The following table gives calculated values of minimum direct gap, ionisation energy and electron affinity for 6 sheets that contain selenium. All calculations used PBEsol+D3 and were run in GPAW 26.7.0. These calculations start from structures relaxed with r2SCAN+D3(BJ).

```
crystal	form	minimum direct gap (eV)	ionisation energy (eV)	electron affinity (eV)
GeSn2Se6	single layer	0.436	5.717	5.281
InSe	3 layers	0.819	5.519	4.742
GaInSe2	2 layers	1.067	5.694	4.669
Sb4Te5Se	2 layers	0.404	4.848	4.509
As2Se3	2 layers	0.744	5.101	4.506
In2TeSe	2 layers	0.811	5.225	4.443
```

At one end of the electron affinity range stands GeSn2Se6 with 5.281 eV. At the other end stands In2TeSe with 4.443 eV. Crystals with a larger electron affinity tend to have a higher ionisation energy as well. An exception: Sb4Te5Se has a larger electron affinity than In2TeSe (4.509 eV and 4.443 eV), but the ionisation energy of Sb4Te5Se, 4.848 eV, is lower than that of In2TeSe, 5.225 eV.